## Selected crystals that contain magnesium: calculated minimum direct gaps

The 8 crystals that contain magnesium below are listed with their minimum direct gaps, computed by PBEsol0 in VASP 6.6.1. The atomic positions and cell shapes come from an earlier relaxation with PBEsol. The mean atomic mass is fixed by the formula and does not depend on the calculations.

<table>
<tr><th>crystal</th><th>minimum direct gap (eV)</th><th>mean atomic mass (u)</th></tr>
<tr><td>MgHgSe2 (P-4m2)</td><td>2.1</td><td>95.71</td></tr>
<tr><td>Mg2Hg3Te5 (Imm2)</td><td>1.6</td><td>128.84</td></tr>
<tr><td>LiMgHBr2 (P2/m)</td><td>5.9</td><td>38.41</td></tr>
<tr><td>MgZn3O4 (P3m1)</td><td>3.5</td><td>35.56</td></tr>
<tr><td>Mg2Hg3O5 (Imm2)</td><td>1.4</td><td>73.04</td></tr>
<tr><td>MgAgHBr2 (P2/m)</td><td>4.8</td><td>58.60</td></tr>
<tr><td>Mg2ZrTiO6 (R3)</td><td>6.3</td><td>28.37</td></tr>
<tr><td>Mg2ZnTe3 (I-4m2)</td><td>3.2</td><td>82.80</td></tr>
</table>

Crystals with a larger minimum direct gap tend to have a lower mean atomic mass. The trend does not hold for MgHgSe2 relative to Mg2Hg3O5: minimum direct gap 2.1 eV against 1.4 eV, mean atomic mass 95.71 u against 73.04 u. The crystal with the larger minimum direct gap thus has the higher mean atomic mass. Extremes of minimum direct gap: maximum 6.3 eV (Mg2ZrTiO6), minimum 1.4 eV (Mg2Hg3O5).